Computed density and mean nearest-neighbour distance of crystals that contain zinc

PET-OMAD-S calculations in UPET supplied the density and mean nearest-neighbour distance of the 13 crystals that contain zinc in the following table. The mean atomic mass is not a calculated result. It follows directly from the chemical formula.

```
crystal     structure  mean atomic mass (u)  density (g/cm³)  mean nearest-neighbour distance (Å)
ZnCdTe2          R-3m                   108            7.265                               2.8769
ZnPb2TeSe2       Immm                   128            8.089                               2.8648
Lu2ScZn9        P-3m1                    82            7.939                               2.8452
Mg2Zn2Te3S         Pm                    74            4.417                               2.5504
ZnPbAsP          P3m1                    95            6.361                               2.4874
Zn4TeSe2S        Amm2                    72            5.245                               2.4046
Mg3ZnSeS3          Cm                    39            2.887                               2.3995
Li6ZnS4        P6_3mc                    21            2.250                               2.3561
Zn3CdS4         P-43m                    55            4.420                               2.3534
Mg2Zn3S5          R3m                    41            3.283                               2.3502
Zn8SeS7          P3m1                    52            4.377                               2.3253
Zn3BeSe4        P-43m                    65            5.176                               2.3219
MgZnSi2N4        P2_1                    25            4.004                               1.8209
```

The mean atomic mass and the mean nearest-neighbour distance broadly go together: crystals whose mean atomic mass is higher mostly have a larger mean nearest-neighbour distance. An exception is Zn3BeSe4: its mean atomic mass is higher than that of Mg3ZnSeS3 (65 u against 39 u), yet its mean nearest-neighbour distance is smaller (2.3219 Å against 2.3995 Å).

Another exception is found for Zn8SeS7 and Li6ZnS4. The mean atomic mass of Zn8SeS7 (52 u) is higher than that of Li6ZnS4 (21 u), whereas the mean nearest-neighbour distance of Zn8SeS7, at 2.3253 Å, is smaller than the 2.3561 Å obtained for Li6ZnS4. The largest mean nearest-neighbour distance belongs to ZnCdTe2 (2.8769 Å) and the smallest to MgZnSi2N4 (1.8209 Å).